For 7 crystals of space group I4/mmm that contain oxygen, the band gaps given below were calculated at the rMGGAC level using VASP. The structures used here are those obtained from an earlier relaxation with r2SCAN. The mean atomic mass is not a calculated result but follows directly from the chemical formula.

\begin{tabular}{lrr}
\hline
crystal & mean atomic mass (u) & band gap (eV) \\
\hline
CaO2 & 24.03 & 3.90 \\
Ba2SiO4 & 52.39 & 3.54 \\
Ba2GeO4 & 58.76 & 3.64 \\
Ba2ZrO4 & 61.41 & 3.74 \\
Ba2SnO4 & 65.34 & 3.79 \\
Ba2HfO4 & 73.88 & 4.00 \\
Ba2PbO4 & 77.98 & 2.19 \\
\hline
\end{tabular}

The band gap and the mean atomic mass of these crystals do not appear to be related in any systematic way. The largest band gap in the table belongs to Ba2HfO4 (4.00 eV). The smallest belongs to Ba2PbO4 (2.19 eV).